Calculated mean nearest-neighbour distance and density of crystals of three elements

Calculations with SevenNet-0, carried out in SevenNet 0.13.0, give the mean nearest-neighbour distance and density of the 15 crystals of three elements listed below. The mean atomic mass in the table is not a result of the calculations but follows from the formula.

| crystal | structure | mean nearest-neighbour distance (Å) | mean atomic mass (u) | density (g/cm³) |
|---|---|---|---|---|
| Ti3GeO8 | C2 | 1.7899 | 28.69 | 1.990 |
| TiAlO3 | P6_3/mmc | 1.9649 | 24.57 | 3.858 |
| Ga2InN3 | Cmc2_1 | 2.0044 | 49.38 | 6.309 |
| MnMoB2 | I4_1md | 2.0196 | 43.13 | 7.606 |
| WBi2O6 | Aea2 | 2.0323 | 77.53 | 8.870 |
| NaTmO2 | I4_1/amd | 2.2637 | 55.98 | 6.990 |
| ScCuSe2 | R-3m | 2.3969 | 66.61 | 4.312 |
| ZnCdSe2 | P3m1 | 2.5380 | 83.93 | 5.218 |
| ScCuSi | P-62m | 2.5664 | 45.53 | 4.836 |
| Al5Co3Ru2 | P-6m2 | 2.5917 | 51.38 | 6.054 |
| Zn3Te2Se | I-4m2 | 2.5954 | 88.39 | 5.331 |
| CeSeO | half-Heusler | 2.7176 | 78.36 | 6.317 |
| Mn2FePd9 | P4/mmm | 2.7577 | 93.63 | 10.301 |
| Rb2SnBr6 | Fm-3m | 2.9235 | 85.45 | 3.867 |
| PbSb2Te4 | I-4m2 | 3.0735 | 137.30 | 6.249 |

Where the mean nearest-neighbour distance is larger, the mean atomic mass is mostly higher too. Compared with WBi2O6, ScCuSi has the larger mean nearest-neighbour distance (2.5664 Å against 2.0323 Å). Even so, its mean atomic mass is lower: 45.53 u against 77.53 u. Of all the entries, PbSb2Te4 reaches the largest mean nearest-neighbour distance and Ti3GeO8 the smallest mean nearest-neighbour distance, at 3.0735 Å and 1.7899 Å respectively.